Table: electron affinity, ionisation energy, surface energy and band gap for films with (11-20) faces

We ran r2SCAN+D3(BJ)-ATM calculations in the unnamed plane-wave code on 15 films with (11-20) faces and collected their electron affinity, ionisation energy, surface energy and band gap in the table below.

```
crystal,crystal structure,film,electron affinity (eV),ionisation energy (eV),surface energy (J/m²),band gap (eV)
RbSbF6(11-20),R-3,3.9 Å,3.320,10.0,0.18,6.675
RbBrO3(11-20),R3m,9.2 Å,2.281,6.9,0.29,4.666
KSrCO3F(11-20),P-6m2,10.5 Å,1.405,5.7,0.58,4.320
LiTaO3(11-20),R3c,10.4 Å,3.226,7.2,1.58,4.015
Sc6TeO12(11-20),R-3,9.2 Å,1.659,5.5,1.61,3.803
Y2O3(11-20),P-3m1,7.3 Å,1.269,4.5,1.73,3.248
MgZn2O3(11-20),P3m1,6.5 Å,3.541,5.8,1.40,2.276
AlGaInP3(11-20),P3m1,7.9 Å,4.022,5.7,0.93,1.657
ScInN2(11-20),P3m1,7.1 Å,3.086,4.7,1.76,1.607
AlInSbAs(11-20),P3m1,15.3 Å,4.075,5.1,0.63,1.008
Ca2NCl(11-20),R-3m,5.4 Å,1.849,2.8,1.27,0.935
BP(11-20),R-3m,9.7 Å,4.873,5.5,2.29,0.603
Si2GeSnC2(11-20),P3m1,7.1 Å,4.228,4.6,1.18,0.324
Ga2SbP(11-20),R3m,6.2 Å,4.801,5.1,0.73,0.315
Zr2AuIrSn2(11-20),R3m,4.5 Å,3.910,4.2,1.80,0.263
```

On the whole, the ionisation energy goes up as the band gap goes up. Expect some exceptions. For Y2O3(11-20) and BP(11-20) the rule breaks down. The band gap is 3.248 eV for Y2O3(11-20) and 0.603 eV for BP(11-20), while the ionisation energy is 4.5 eV for Y2O3(11-20) and 5.5 eV for BP(11-20), so the ionisation energy of Y2O3(11-20) is lower. The 3 crystals that contain antimony have a mean ionisation energy of 6.7 eV. The others average 5.3 eV.